Below we give the effective hole mass and band gap for 8 crystals that contain nitrogen, as calculated with PBEsol in SIESTA. We derive the mean atomic mass from each formula, independently of the calculations. PBEsol usually underestimates band gaps relative to measurement.

```
crystal           mean atomic mass (u)  hole mass (mₑ)  band gap (eV)
La2BrNF2 (P-6m2)                    68           2.249            1.5
In2BrN (R3m)                        81           1.193            0.6
Sc2InBN4 (Cm)                       34           1.169            0.9
GeSn5N8 (R-3m)                      56           0.800            0.3
Sc3In5N8 (Cmm2)                     51           0.684            1.0
Sc3InN4 (R-3m)                      38           0.395            0.6
GaC2N (P222_1)                      27           0.393            0.6
YSc6InN8 (C2/m)                     37           0.370            0.3
```

Of all entries, La2BrNF2 shows the largest effective hole mass, at 2.249 mₑ, while YSc6InN8 shows the smallest effective hole mass, at 0.370 mₑ. The mean atomic mass and the effective hole mass follow a common trend: where the mean atomic mass is higher, the effective hole mass is usually larger too. The trend does not hold for Sc3In5N8 and Sc2InBN4. Although the mean atomic mass of Sc3In5N8 is higher (51 u against 34 u), its effective hole mass is smaller (0.684 mₑ against 1.169 mₑ).